We calculated the density, mean nearest-neighbour distance and density of states near the Fermi level of 12 crystals of space group I4/mmm that contain mercury. The method was PBEsol, and the program was Quantum ESPRESSO. The mean atomic mass is not a calculated result. It follows from the formula.

```json
[
  {"crystal": "Ba2Hg", "density (g/cm³)": 6.175, "mean nearest-neighbour distance (Å)": 3.508, "mean atomic mass (u)": 158, "DOS within 0.2 eV of the Fermi level (states/eV per atom)": 0.973},
  {"crystal": "Sr2Hg", "density (g/cm³)": 5.636, "mean nearest-neighbour distance (Å)": 3.371, "mean atomic mass (u)": 125, "DOS within 0.2 eV of the Fermi level (states/eV per atom)": 0.787},
  {"crystal": "La2Hg", "density (g/cm³)": 8.799, "mean nearest-neighbour distance (Å)": 3.299, "mean atomic mass (u)": 159, "DOS within 0.2 eV of the Fermi level (states/eV per atom)": 1.307},
  {"crystal": "In2Hg", "density (g/cm³)": 9.707, "mean nearest-neighbour distance (Å)": 3.162, "mean atomic mass (u)": 143, "DOS within 0.2 eV of the Fermi level (states/eV per atom)": 0.425},
  {"crystal": "Hg", "density (g/cm³)": 13.937, "mean nearest-neighbour distance (Å)": 3.155, "mean atomic mass (u)": 201, "DOS within 0.2 eV of the Fermi level (states/eV per atom)": 0.244},
  {"crystal": "InHg2", "density (g/cm³)": 11.863, "mean nearest-neighbour distance (Å)": 3.141, "mean atomic mass (u)": 172, "DOS within 0.2 eV of the Fermi level (states/eV per atom)": 0.346},
  {"crystal": "Hf2Hg", "density (g/cm³)": 14.698, "mean nearest-neighbour distance (Å)": 3.019, "mean atomic mass (u)": 186, "DOS within 0.2 eV of the Fermi level (states/eV per atom)": 0.792},
  {"crystal": "Hg5Te4Se", "density (g/cm³)": 10.029, "mean nearest-neighbour distance (Å)": 2.906, "mean atomic mass (u)": 159, "DOS within 0.2 eV of the Fermi level (states/eV per atom)": 0.529},
  {"crystal": "BaHg2As2", "density (g/cm³)": 8.983, "mean nearest-neighbour distance (Å)": 2.901, "mean atomic mass (u)": 138, "DOS within 0.2 eV of the Fermi level (states/eV per atom)": 0.379},
  {"crystal": "SrHg2As2", "density (g/cm³)": 8.677, "mean nearest-neighbour distance (Å)": 2.841, "mean atomic mass (u)": 128, "DOS within 0.2 eV of the Fermi level (states/eV per atom)": 0.396},
  {"crystal": "CaHg2As2", "density (g/cm³)": 7.917, "mean nearest-neighbour distance (Å)": 2.713, "mean atomic mass (u)": 118, "DOS within 0.2 eV of the Fermi level (states/eV per atom)": 0.396},
  {"crystal": "Mg2HgO3", "density (g/cm³)": 7.145, "mean nearest-neighbour distance (Å)": 2.117, "mean atomic mass (u)": 50, "DOS within 0.2 eV of the Fermi level (states/eV per atom)": 0.057}
]
```

In most cases, a crystal with a higher density also has a higher mean atomic mass. This is a tendency, not a law. Compare SrHg2As2 and Ba2Hg: density 8.677 g/cm³ and 6.175 g/cm³, mean atomic mass 128 u and 158 u. Here the crystal with the higher density has the lower mean atomic mass, against the trend. The atoms of Ba2Hg are heavier, yet Ba2Hg is less dense than SrHg2As2. The reason is that they take up more room. The volume per atom is 42.602 Å³ for Ba2Hg and 24.444 Å³ for SrHg2As2. Density is mean atomic mass divided by volume per atom, so the larger volume outweighs the higher mass.